Listed below are 7 films with (10-10) faces, each with its mean nearest-neighbour distance and work function, all calculated with r2SCAN as implemented in VASP 6.6.1.

| crystal | crystal structure | film | mean nearest-neighbour distance (Å) | work function (eV) |
|---|---|---|---|---|
| WB2(10-10) | P6_3/mmc | 5.0 Å | 1.81 | 4.6 |
| VMoN2(10-10) | P-3m1 | 9.6 Å | 2.03 | 4.3 |
| NbN(10-10) | NiAs type | 10.2 Å | 2.17 | 3.7 |
| CoCuSn2(10-10) | P-3m1 | 10.3 Å | 2.54 | 4.4 |
| TaW6(10-10) | R-3 | 6.8 Å | 2.65 | 4.6 |
| Ir(10-10) | hcp | 14.1 Å | 2.68 | 5.5 |
| KSnAs(10-10) | P6_3mc | 14.2 Å | 2.89 | 3.4 |

In these data, knowledge of the mean nearest-neighbour distance gives little indication of the work function. Ir(10-10) stands at the upper end of the range, with a work function of 5.5 eV, and KSnAs(10-10) at the lower end, with 3.4 eV.